**Density of states near the Fermi level, product of resistivity and mean free path, Drude plasma energy and Debye temperature for a set of crystals that contain cobalt**

The table below lists the calculated density of states near the Fermi level, product of resistivity and mean free path, Drude plasma energy and Debye temperature of 14 crystals that contain cobalt. All values were obtained with r2SCAN in the unnamed code.

| crystal | structure | DOS within 0.2 eV of the Fermi level (states/eV per atom) | resistivity × mean free path (×10⁻¹⁶ Ω m²) | Drude plasma energy (eV) | elastic Debye temperature (K) |
|---|---|---|---|---|---|
| Al2CoCu | Heusler | 0.5 | 7.9 | 6.29 | 510.41 |
| Al2CoAg | Heusler | 0.6 | 8.4 | 6.05 | 376.45 |
| Al3CoRh | P3m1 | 0.7 | 9.0 | 5.23 | 501.23 |
| CoSi2 | fluorite | 0.3 | 9.3 | 6.55 | 562.91 |
| TaCo2Rh | P4/mmm | 0.6 | 10.8 | 4.63 | 486.09 |
| Ta2Co | I4/mcm | 0.8 | 12.3 | 3.71 | 312.22 |
| Al3CoNiPt | P4mm | 0.4 | 12.5 | 5.11 | 440.76 |
| ZrCo2Si2 | I4/mmm | 0.4 | 12.8 | 4.44 | 607.28 |
| AlCo2W | P4/mmm | 0.4 | 13.3 | 4.85 | 531.49 |
| Al5Co | P2/m | 0.3 | 14.7 | 5.18 | 591.25 |
| TaAlCoRu | P4mm | 0.5 | 15.1 | 3.59 | 420.68 |
| Al3CoCu | P3m1 | 0.2 | 15.5 | 4.75 | 600.82 |
| Al3CoNiRu | P4mm | 0.4 | 16.2 | 4.12 | 605.86 |
| Al3CoAg | P3m1 | 0.2 | 16.7 | 4.61 | 503.20 |

The density of states near the Fermi level and the Debye temperature tend to move in opposite directions: a higher density of states near the Fermi level usually comes with a lower Debye temperature. An exception is found in ZrCo2Si2 and Al3CoAg. The density of states near the Fermi level is 0.4 states/eV per atom for ZrCo2Si2 and 0.2 states/eV per atom for Al3CoAg, so ZrCo2Si2 has the higher density of states near the Fermi level, while its Debye temperature, 607.28 K, is higher than that of Al3CoAg, 503.20 K.

Among these crystals, ZrCo2Si2 has the highest Debye temperature (607.28 K), while Ta2Co has the lowest (312.22 K). The mean Debye temperature is 530.15 K for the crystals outside the group of 3 that contain tantalum, and 406.33 K within that group.